**Data on density of states near the Fermi level and work function for films that contain gallium**

Listed below are 10 films that contain gallium with their density of states near the Fermi level and work function, as obtained from RPBE calculations in VASP 6.6.1. Lattice parameters and atomic positions come from an earlier relaxation with PBEsol.

| crystal | crystal structure | film | DOS within 0.2 eV of the Fermi level (states/eV per atom) | work function (eV) |
|---|---|---|---|---|
| GaBi(110) | zinc blende | 6.7 Å | 0.16 | 4.0 |
| GaAu(001) | – | 13 Å, Ga at the surface | 0.34 | 4.1 |
| LiGa4AgIr2(110) | – | 8 Å, Ag at the surface | 0.44 | 4.4 |
| TiGa3(100) | I4/mmm | 7.5 Å | 0.72 | 4.2 |
| LiMgGa4Ir2(110) | – | 8 Å, Mg at the surface | 0.46 | 3.7 |
| LiGa4CdIr2(110) | – | 8 Å, Cd at the surface | 0.42 | 4.0 |
| LiGa2Ir(110) | – | 8 Å, Li at the surface | 0.40 | 3.9 |
| AlGa3Au4(001) | – | 13 Å, Al at the surface | 0.34 | 4.2 |
| ZnGa3Au4(001) | – | 13 Å, Zn at the surface | 0.29 | 4.0 |
| GaInTe2(11-20) | R-3m | 8.5 Å | 0.37 | 4.4 |

Between density of states near the Fermi level and work function there is no evident correlation here.